Using LDA within GPAW 26.7.0, we calculated the outward shift of the neighbours, defect formation energy, density of states near the Fermi level and maximum shift of a host atom of 6 point defects in crystals that contain germanium. The results are collected in the table.

| crystal | crystal structure | defect | mean outward shift of neighbours (Å) | defect formation energy (eV) | DOS within 0.4 eV of the Fermi level (states/eV per atom) | max. shift of a host atom (Å) |
|---|---|---|---|---|---|---|
| Si3Ge2C | P3m1 | Ge vacancy (site 2 of 2), cell of 23 atoms | -0.497 | 1.635 | 0.249 | 0.6 |
| Si2Ge3C | P3m1 | C-on-Si antisite (site 1 of 2), cell of 24 atoms | -0.279 | 1.143 | 0.130 | 0.3 |
| Si2Ge5C | P3m1 | Ge-on-C antisite, −0.5% biaxial strain in the (0001) plane, cell of 32 atoms | 0.338 | -2.285 | 0.102 | 0.3 |
| Y2Ti2SiGe | P4mm | Ti-on-Y antisite (next to 1 Ge, 4 Si and 4 Ti), cell of 24 atoms | -0.040 | 0.712 | 1.016 | 0.1 |
| W2MoSi5Ge | Fmm2 | Ge-on-W antisite, cell of 27 atoms | 0.058 | 4.905 | 0.247 | 0.1 |
| Si2GeC | Cm | Si-on-C antisite (site 3 of 3), cell of 36 atoms | 0.288 | -0.024 | 0.121 | 0.3 |

With some exceptions, the crystals with a larger outward shift of the neighbours show a lower density of states near the Fermi level. One departure from the trend concerns the Ti-on-Y antisite in Y2Ti2SiGe and the Ge vacancy in Si3Ge2C: the outward shift of the neighbours of the Ti-on-Y antisite in Y2Ti2SiGe is larger (-0.040 Å versus -0.497 Å), yet its density of states near the Fermi level (1.016 states/eV per atom) is higher than that of the Ge vacancy in Si3Ge2C (0.249 states/eV per atom). Of all entries, the Ge-on-C antisite in Si2Ge5C shows the largest outward shift of the neighbours, 0.338 Å, whereas the outward shift of the neighbours of the Ge vacancy in Si3Ge2C, -0.497 Å, is the smallest.

The defects considered are neutral. Their energies are given for atoms exchanged with the pure elements.